**Calculated minimum direct gaps for crystals that contain aluminium**

We look at 11 crystals that contain aluminium. Their minimum direct gaps were calculated with vdW-DF-cx. The code was VASP. The atomic positions and cells were first relaxed with PBE. The mean atomic mass is not a calculated result. It follows from the formula.

<table>
<tr><th>crystal</th><th>structure</th><th>mean atomic mass (u)</th><th>minimum direct gap (eV)</th></tr>
<tr><td>AlPO4</td><td>P2_1</td><td>20.3</td><td>5.452</td></tr>
<tr><td>Al2GaPN2</td><td>P2_1</td><td>30.4</td><td>2.586</td></tr>
<tr><td>Al5As2P3</td><td>Imm2</td><td>37.8</td><td>1.446</td></tr>
<tr><td>Al2GaAsN2</td><td>P2_1</td><td>37.8</td><td>2.009</td></tr>
<tr><td>Y2ScAlN4</td><td>R-3m</td><td>38.2</td><td>1.280</td></tr>
<tr><td>ScAlIn2N4</td><td>I-42m</td><td>44.7</td><td>1.589</td></tr>
<tr><td>Al2GaSbN2</td><td>P2_1</td><td>45.6</td><td>1.137</td></tr>
<tr><td>YAlIn2N4</td><td>I-42m</td><td>50.2</td><td>1.350</td></tr>
<tr><td>AlIn2P3</td><td>P3m1</td><td>58.3</td><td>1.026</td></tr>
<tr><td>AlGaTlP3</td><td>Imm2</td><td>65.7</td><td>0.656</td></tr>
<tr><td>AlGa4As5</td><td>Cm</td><td>68.0</td><td>0.358</td></tr>
</table>

AlPO4 has the largest minimum direct gap, at 5.452 eV. AlGa4As5 has the smallest, at 0.358 eV. As a rule, a larger minimum direct gap comes with a lower mean atomic mass. The rule is not strict. The tendency does not hold for ScAlIn2N4 and Al5As2P3. The minimum direct gap is 1.589 eV for ScAlIn2N4 and 1.446 eV for Al5As2P3. The mean atomic mass is 44.7 u for ScAlIn2N4 and 37.8 u for Al5As2P3, so higher for ScAlIn2N4. Consider Al2GaPN2 2.586 eV, Al2GaAsN2 2.009 eV, Al2GaSbN2 1.137 eV. Here the minimum direct gap decreases with each step down the group.